This table brings together 9 crystals that contain copper and their mean nearest-neighbour distance, density and maximum atomic spin moment. The numbers come from PBEsol calculations run in the unnamed code. Unlike the other columns, the mean atomic mass needs no calculation: it comes straight from the formula.

```json
[
  {"crystal": "BaCu3O4", "structure": "Cmmm", "mean nearest-neighbour distance (Å)": 2.0213, "density (g/cm³)": 5.531, "max. spin moment of an atom (μB)": 0.22, "mean atomic mass (u)": 49.0},
  {"crystal": "MgZnCdCuO4", "structure": "Pm", "mean nearest-neighbour distance (Å)": 1.9817, "density (g/cm³)": 5.420, "max. spin moment of an atom (μB)": 0.57, "mean atomic mass (u)": 41.2},
  {"crystal": "ZnCdCu2O4", "structure": "Pmm2", "mean nearest-neighbour distance (Å)": 2.0953, "density (g/cm³)": 7.423, "max. spin moment of an atom (μB)": 0.65, "mean atomic mass (u)": 46.1},
  {"crystal": "Sr2CoCu2S2O2", "structure": "I4/mmm", "mean nearest-neighbour distance (Å)": 2.2580, "density (g/cm³)": 5.666, "max. spin moment of an atom (μB)": 1.56, "mean atomic mass (u)": 50.8},
  {"crystal": "Co2Cu4Pt", "structure": "R3m", "mean nearest-neighbour distance (Å)": 2.5079, "density (g/cm³)": 11.347, "max. spin moment of an atom (μB)": 1.74, "mean atomic mass (u)": 81.0},
  {"crystal": "CoCuPt2", "structure": "Pmmm", "mean nearest-neighbour distance (Å)": 2.6181, "density (g/cm³)": 16.217, "max. spin moment of an atom (μB)": 1.99, "mean atomic mass (u)": 128.2},
  {"crystal": "Cr2CuO4", "structure": "spinel", "mean nearest-neighbour distance (Å)": 1.9594, "density (g/cm³)": 5.491, "max. spin moment of an atom (μB)": 2.17, "mean atomic mass (u)": 33.1},
  {"crystal": "MnCuO2", "structure": "I4_122", "mean nearest-neighbour distance (Å)": 1.9182, "density (g/cm³)": 5.708, "max. spin moment of an atom (μB)": 2.97, "mean atomic mass (u)": 37.6},
  {"crystal": "TbInCu", "structure": "P-62m", "mean nearest-neighbour distance (Å)": 2.8101, "density (g/cm³)": 9.137, "max. spin moment of an atom (μB)": 5.90, "mean atomic mass (u)": 112.4}
]
```

As a rule of thumb, the density tends to be higher where the mean atomic mass is higher. There are exceptions. BaCu3O4 goes against this: its mean atomic mass is higher than that of MnCuO2 (49.0 u against 37.6 u), yet its density is lower (5.531 g/cm³ against 5.708 g/cm³).

BaCu3O4 has heavier atoms than MnCuO2, but they also take up more room, 14.7 Å³ per atom compared with 10.9 Å³. Density is mean atomic mass over volume per atom, so this larger volume is what makes BaCu3O4 the less dense crystal. Taking the 6 crystals that contain oxygen on their own, their density averages 5.873 g/cm³. For the remaining crystals the mean is 12.234 g/cm³. Looking down the density column, the largest value belongs to CoCuPt2 (16.217 g/cm³) and the smallest to MgZnCdCuO4 (5.420 g/cm³).